**Computed electron affinity, minimum direct gap and surface energy of films with (11-20) faces**

Using Quantum ESPRESSO 7.5 and PBEsol, the electron affinity, minimum direct gap and surface energy were calculated for 14 films with (11-20) faces. The results are tabulated below.

| crystal | crystal structure | film | electron affinity (eV) | minimum direct gap (eV) | surface energy (J/m²) |
|---|---|---|---|---|---|
| Pb5Te4Se(11-20) | R-3m | 4.5 Å | 3.6 | 1.16 | 0.27 |
| TiTl2F6(11-20) | P-3m1 | 11.8 Å | 3.9 | 3.76 | 0.17 |
| AlN(11-20) | wurtzite | 7.8 Å | 3.0 | 2.76 | 2.42 |
| Sn2Pb3Se4S(11-20) | R3m | 6.4 Å | 4.0 | 0.49 | 0.49 |
| Al2GaN3(11-20) | P3m1 | 7.8 Å | 3.6 | 2.07 | 2.26 |
| AlIn2SbAs2(11-20) | P3m1 | 6.5 Å | 4.6 | 0.47 | 0.52 |
| GaCuO2(11-20) | P6_3/mmc | 5.9 Å | 4.1 | 0.80 | 1.01 |
| Hg2TeSe(11-20) | R3m | 6.7 Å | 4.4 | 0.65 | 0.19 |
| ScAlMgO4(11-20) | R3m | 8.1 Å | 2.0 | 3.67 | 1.32 |
| CdSnTeSe(11-20) | R3m | 6.4 Å | 3.6 | 1.48 | 0.28 |
| GaIn4Sb2P3(11-20) | R3m | 6.4 Å | 4.6 | 0.43 | 0.50 |
| Cd2PCl(11-20) | P3m1 | 6.5 Å | 4.3 | 1.17 | 0.27 |
| Zn4CdSeS4(11-20) | R3m | 5.8 Å | 3.8 | 2.12 | 0.48 |
| Zn4CdSe5(11-20) | R3m | 6.1 Å | 3.9 | 1.80 | 0.40 |

Averaged over the 4 crystals that contain aluminium, the electron affinity is 3.3 eV. The remaining crystals average 4.0 eV. There is a general tendency for the minimum direct gap to decrease as the electron affinity increases, with some departures from it. A case that does not fit is the comparison of TiTl2F6(11-20) (electron affinity 3.9 eV, minimum direct gap 3.76 eV) with Pb5Te4Se(11-20) (electron affinity 3.6 eV, minimum direct gap 1.16 eV), where the larger electron affinity is accompanied by a larger minimum direct gap.